# Formation energy, density and mean nearest-neighbour distance of crystals that contain zirconium

This entry collects formation energy, density and mean nearest-neighbour distance for 10 crystals that contain zirconium. None of the values is measured: I calculated all of them in SIESTA with LDA.

| crystal | formation energy (eV/atom) | density (g/cm³) | mean nearest-neighbour distance (Å) |
|---|---|---|---|
| ZrTa2C3 (C2/c) | -0.850 | 12.0 | 2.2188 |
| ZrTaC2 (C2/m) | -0.886 | 10.6 | 2.2230 |
| ZrHfCN (R3m) | -1.777 | 10.3 | 2.2695 |
| ZrGa2 (Cmcm) | -0.506 | 7.3 | 2.7094 |
| Sr2ZrHfO6 (P4/mbm) | -3.925 | 6.8 | 2.1554 |
| ZrO2 (fluorite) | -4.007 | 6.4 | 2.1842 |
| Mg2ZrHfO6 (R3) | -3.557 | 6.1 | 2.0215 |
| SrZrN2 (R-3m) | -1.979 | 6.1 | 2.3391 |
| ZrSeS (P2_1/m) | -1.643 | 5.0 | 2.5688 |
| ZrSiC2 (P3m1) | -0.057 | 4.6 | 1.9750 |

The density does not follow the mean nearest-neighbour distance in any clear way here. No crystal here exceeds the mean nearest-neighbour distance of ZrGa2, which is 2.7094 Å, and none falls below that of ZrSiC2, which is 1.9750 Å.